For this report I calculated the volume per atom, formation energy and density of 13 crystals that contain tellurium, using revPBE+D3(BJ) in CP2K, and the results are gathered in the table below. The mean atomic mass was not calculated but simply worked out from each formula.

<table>
<tr><th>crystal</th><th>structure</th><th>volume per atom (Å³)</th><th>formation energy (eV/atom)</th><th>density (g/cm³)</th><th>mean atomic mass (u)</th></tr>
<tr><td>Hg4Te3Se</td><td>P-43m</td><td>33.512</td><td>−0.0486</td><td>7.830</td><td>158.02</td></tr>
<tr><td>LaTe</td><td>rock salt</td><td>32.538</td><td>−1.6191</td><td>6.800</td><td>133.25</td></tr>
<tr><td>Hg5TeSe4</td><td>I-4m2</td><td>30.357</td><td>−0.0963</td><td>7.912</td><td>144.64</td></tr>
<tr><td>AgTe2Se</td><td>I4/mmm</td><td>24.872</td><td>−0.0233</td><td>7.378</td><td>110.51</td></tr>
<tr><td>TeSe</td><td>C2</td><td>27.153</td><td>−0.0100</td><td>6.316</td><td>103.29</td></tr>
<tr><td>GaTe</td><td>P6_3/mmc</td><td>29.660</td><td>−0.3210</td><td>5.524</td><td>98.66</td></tr>
<tr><td>As2Te2S</td><td>R3m</td><td>23.496</td><td>−0.0742</td><td>6.178</td><td>87.42</td></tr>
<tr><td>In6TeC3S2</td><td>Cm</td><td>22.025</td><td>0.3186</td><td>5.759</td><td>76.39</td></tr>
<tr><td>Bi2Sb6Te10SeS</td><td>Pm</td><td>29.843</td><td>−0.1905</td><td>7.054</td><td>126.78</td></tr>
<tr><td>Sb2Te2S</td><td>R3m</td><td>27.738</td><td>−0.1883</td><td>6.355</td><td>106.16</td></tr>
<tr><td>Cd4Te3Se</td><td>P-43m</td><td>32.644</td><td>−0.3425</td><td>5.795</td><td>113.93</td></tr>
<tr><td>ZnCdTe2</td><td>I-42d</td><td>30.871</td><td>−0.3179</td><td>5.823</td><td>108.25</td></tr>
<tr><td>AgTe3</td><td>Im-3m</td><td>27.294</td><td>−0.0013</td><td>7.463</td><td>122.67</td></tr>
</table>

On the whole, crystals with a higher mean atomic mass also have a larger volume per atom, although the pattern is not perfect. AgTe2Se goes against this. Its mean atomic mass is higher than that of GaTe (110.51 u against 98.66 u), yet its volume per atom is smaller (24.872 Å³ against 29.660 Å³). A further exception is found with Hg5TeSe4 and Cd4Te3Se. Here Hg5TeSe4 has the higher mean atomic mass (144.64 u against 113.93 u), yet its volume per atom is smaller than that of Cd4Te3Se (30.357 Å³ against 32.644 Å³).